## Tabulated distance to the site's neighbours and change in volume per atom for titanium-doped crystals

Here we turn to 12 titanium-doped crystals. Their distance to the site's neighbours and change in volume per atom, as listed in the table, come from calculations with PBEsol performed in Quantum ESPRESSO.

| crystal | crystal structure | defect | mean distance to neighbours (Å) | change in volume (%) |
|---|---|---|---|---|
| ScAu2 | I4/mmm | Ti-doped, cell of 27 atoms | 2.833 | −0.9 |
| ZrO2 | P4_2/nmc | Ti-doped, cell of 24 atoms | 1.874 | −1.7 |
| InN | zinc blende | Ti-doped, cell of 32 atoms | 1.945 | −1.2 |
| InRu | CsCl type | Ti-doped, cell of 32 atoms | 2.705 | −0.8 |
| Sc2BC2 | I4/mmm | Ti-doped, cell of 25 atoms | 2.214 | −2.0 |
| In2CuAgTe4 | I-4 | Ti-doped, cell of 32 atoms | 2.672 | −0.9 |
| GeO2 | P4_2/mnm | Ti-doped, cell of 24 atoms | 1.938 | 1.4 |
| Li2TaNbO6 | R3 | Ti-doped, cell of 40 atoms | 1.972 | −0.5 |
| TaNbP2 | Imm2 | Ti-doped, cell of 36 atoms | 2.496 | −0.1 |
| Y2AlGaN4 | P2/m | Ti-doped, cell of 32 atoms | 2.151 | −0.5 |
| ScInN2 | R-3m | Ti-doped, cell of 28 atoms | 2.170 | −0.9 |
| LiNbO3 | R3c | Ti-doped, cell of 40 atoms | 1.974 | −0.5 |

The largest change in volume per atom in the table, 1.4 %, belongs to Ti-doped GeO2, whereas Ti-doped Sc2BC2 has the smallest, −2.0 %. No clear relation between distance to the site's neighbours and change in volume per atom emerges from this table. Taken together, the 3 crystals that contain scandium reach a mean change in volume per atom of −1.3 %. For the remaining crystals the mean is −0.5 %.